Table of electron affinity, ionisation energy and band gap for films with (110) faces that contain oxygen

The following table gives calculated values of electron affinity, ionisation energy and band gap for 15 films with (110) faces that contain oxygen. All calculations used LDA and were run in VASP. Structural relaxation was carried out separately, with PBEsol, prior to these calculations.

```
crystal            crystal structure                     film  electron affinity (eV)  ionisation energy (eV)  band gap (eV)
SrO(110)                   rock salt                    5.4 Å                   2.160                    3.16           1.00
Y2Si2O7(110)                    C2/m                   16.1 Å                   2.517                    6.67           4.16
Mg3ZnO4(110)                  P4/mmm                   10.6 Å                   2.671                    5.12           2.45
MgO(110)                   rock salt                   14.9 Å                   2.820                    4.97           2.15
ThSiO4(110)                        –   13 Å, O at the surface                   3.145                    7.36           4.22
Th5Si5Se4O16(110)                  –  13 Å, Se at the surface                   4.159                    5.66           1.50
Si3SeO5(110)                       –  11 Å, Se at the surface                   4.265                    6.64           2.38
AlGaO3(110)                     C2/m                   11.6 Å                   4.307                    6.24           1.93
Si3SO5(110)                        –   11 Å, S at the surface                   4.381                    7.22           2.84
HfTiO4(110)                   Pmc2_1                   10.7 Å                   4.638                    7.71           3.07
SiGeO4(110)                   C222_1                   15.0 Å                   4.717                    8.60           3.88
SiO2(110)                          –   11 Å, O at the surface                   4.827                    8.43           3.60
Cu4SO(110)                     P-43m                    6.4 Å                   4.923                    5.55           0.63
In2Ge2O7(110)                   C2/m                   15.7 Å                   6.173                    7.71           1.53
GeSnO4(110)                   I4_1md                    9.2 Å                   6.663                    8.35           1.68
```

The electron affinity and the ionisation energy tend to rise together: where the electron affinity is larger, the ionisation energy is usually higher too. Compare Cu4SO(110) and ThSiO4(110): the electron affinity is 4.923 eV for Cu4SO(110) and 3.145 eV for ThSiO4(110), so Cu4SO(110) has the larger electron affinity. Its ionisation energy, however, is lower: 5.55 eV against 7.36 eV. Of the crystals in the table, 3 contain germanium. Their mean electron affinity is 5.851 eV, against 3.734 eV for the others.